The table below lists the maximum atomic spin moment and outward shift of the neighbours of 10 point defects in crystals that contain scandium, as calculated with PBEsol in Quantum ESPRESSO 7.5.

\begin{tabular}{lrrrr}
\hline
crystal & crystal structure & defect & max. spin moment of an atom (μB) & mean outward shift of neighbours (Å) \\
\hline
YScAl4N6 & Cm & Al vacancy (site 2 of 2), cell of 35 atoms & 0.456 & 0.3 \\
ScZnInO4 & R3m & Zn vacancy, cell of 27 atoms & 0.450 & 0.2 \\
ScN & zinc blende & Sc vacancy, cell of 31 atoms & 0.436 & 0.4 \\
ScInO3 & R-3 & Sc vacancy, cell of 39 atoms & 0.409 & 0.2 \\
Sc2AlGaO6 & R3 & Al vacancy, cell of 39 atoms & 0.347 & 0.2 \\
ScAlIn2O6 & R3 & Al vacancy, cell of 39 atoms & 0.321 & 0.2 \\
ScNbO4 & P2/c & Sc-on-Nb antisite, cell of 24 atoms & 0.315 & 0.1 \\
ScAlBi2O6 & R3 & Bi vacancy (site 2 of 2), cell of 29 atoms & 0.144 & 0.1 \\
ScAlCdO4 & R3m & Cd-on-Sc antisite, cell of 28 atoms & 0.120 & 0.1 \\
CsRbNaScF6 & F-43m & Na vacancy, cell of 39 atoms & 0.072 & 0.0 \\
\hline
\end{tabular}

At 0.456 μB, the maximum atomic spin moment of the Al vacancy in YScAl4N6 is the largest in this set. That of the Na vacancy in CsRbNaScF6, at 0.072 μB, is the smallest. A tendency is apparent: where the outward shift of the neighbours is larger, the maximum atomic spin moment is usually larger as well. One exception is the Sc vacancy in ScN, compared with the Al vacancy in YScAl4N6. Although the outward shift of the neighbours of the Sc vacancy in ScN is larger (0.4 Å against 0.3 Å), its maximum atomic spin moment (0.436 μB) is smaller than that of the Al vacancy in YScAl4N6 (0.456 μB).